For 9 crystals that contain barium, the band gap, density of states near the Fermi level and volume per atom were calculated with PBE+D3(BJ) using CP2K, and the results are collected below. The listed mean atomic mass derives from composition alone, not from the calculations.

| crystal | structure | band gap (eV) | DOS within 0.2 eV of the Fermi level (states/eV per atom) | volume per atom (Å³) | mean atomic mass (u) |
|---|---|---|---|---|---|
| Ba2Bi | I4/mmm | 0.0 | 0.6 | 44.269 | 161 |
| BaAl4 | I4/mmm | 0.0 | 0.3 | 22.898 | 49 |
| BaSn3 | P6_3/mmc | 0.0 | 0.4 | 31.788 | 123 |
| Ba3Ca2Bi3 | P-4m2 | 0.0 | 0.6 | 39.735 | 140 |
| BaBiO3 | C2/m | 0.0 | 0.0 | 17.182 | 79 |
| Ba3Ge | P6_3/mcm | 0.0 | 1.2 | 56.314 | 121 |
| Ba3B | P6_3/mcm | 0.0 | 1.3 | 47.895 | 106 |
| Ba3C | P6_3/mcm | 0.0 | 0.9 | 45.423 | 106 |
| BaAlGe | P-6m2 | 0.0 | 0.5 | 28.231 | 79 |

Crystals with a larger volume per atom tend to have a higher density of states near the Fermi level as well. Exceptions exist. One is BaSn3, whose volume per atom of 31.788 Å³ is larger than the 28.231 Å³ of BaAlGe, while its density of states near the Fermi level of 0.4 states/eV per atom is lower than the 0.5 states/eV per atom of BaAlGe. The largest volume per atom in the table belongs to Ba3Ge (56.314 Å³), the smallest volume per atom to BaBiO3 (17.182 Å³). Band gaps from PBE+D3(BJ) are typically underestimated relative to measurement.